For 8 crystals of space group Amm2 I calculated the density of states near the Fermi level and Fermi velocity with r2SCAN, using VASP 6.6.1, and the following table sets out the results. The crystal structures had been relaxed beforehand with a different method, PBEsol. One column differs from the others: the mean atomic mass is given by the formula, not by the calculations.

```
crystal  DOS within 0.2 eV of the Fermi level (states/eV per atom)  mean atomic mass (u)  mean Fermi velocity (×10⁵ m/s)
CoNiB2                                                       0.482                 34.81                             3.6
FeCuBC                                                       0.445                 35.55                             2.6
MnCrC2                                                       0.433                 32.74                             3.8
Ca2AgSn                                                      0.412                 76.68                             4.7
Zr2GaBi                                                      0.333                115.29                             3.8
Ca2GaPb                                                      0.275                 89.27                             5.0
LuNiC2                                                       0.237                 64.42                             4.4
SnPbPF                                                       0.193                 93.97                             5.3
```

If I compare two crystals from the table, the one with the higher Fermi velocity more often than not has the lower density of states near the Fermi level. Not every pair fits. For CoNiB2 and FeCuBC the Fermi velocity is 3.6 ×10⁵ m/s and 2.6 ×10⁵ m/s, the density of states near the Fermi level 0.482 states/eV per atom and 0.445 states/eV per atom, so CoNiB2 has the higher density of states near the Fermi level in spite of its higher Fermi velocity. I find the highest Fermi velocity for SnPbPF, at 5.3 ×10⁵ m/s, and the lowest for FeCuBC, at 2.6 ×10⁵ m/s.